Calculated band gaps of crystals that contain gallium

Given below are band gaps of 6 crystals that contain gallium, as calculated with HSE03 using VASP 6.6.1. The crystal structures had been relaxed with a different method, PBEsol, before these calculations. The mean atomic mass is not a calculated result. It follows from the formula.

```
crystal,structure,band gap (eV),mean atomic mass (u)
GaAl3N4,P-43m,4.401,25.8
ScAl2GaN4,P3m1,3.987,28.1
MgSc2Ga2CdO8,Pm,3.826,35.3
MgGaInO4,R3m,3.455,39.0
AlGaAsP,Pmm2,1.877,50.7
Zn2Ga2CdO6,R3m,1.549,43.5
```

Of all entries, GaAl3N4 has the largest band gap (4.401 eV) and Zn2Ga2CdO6 the smallest (1.549 eV). A tendency is seen: as the mean atomic mass rises, the band gap mostly falls. Against this trend, the band gap of AlGaAsP (1.877 eV) is larger than that of Zn2Ga2CdO6 (1.549 eV), even though the mean atomic mass of AlGaAsP (50.7 u) is higher than that of Zn2Ga2CdO6 (43.5 u). Calculations like these leave open whether all of the crystals can be made. Some of them are only known on paper.